The table below lists the lattice parameter a and lattice parameter b of 6 crystals of space group Pc that contain sulfur, which I calculated with SevenNet-0 in SevenNet.

```
crystal        a (Å)  b (Å)
SnSeS         6.7795  8.491
Li2MgSnSe3S   6.7632  7.225
Li2MgSnSe2S2  6.6797  7.143
Li2MgSnS4     6.5130  6.938
Li2Ga2S3O     5.9083  6.476
Li2Ga2SO3     5.4949  5.569
```

I find the largest lattice parameter a for SnSeS, at 6.7795 Å, and the smallest for Li2Ga2SO3, at 5.4949 Å. Sorting the crystals by lattice parameter a gives exactly the same order as sorting them by lattice parameter b, without exception. The 3 crystals that contain selenium have a mean lattice parameter a of 6.7408 Å, the others one of 5.9721 Å.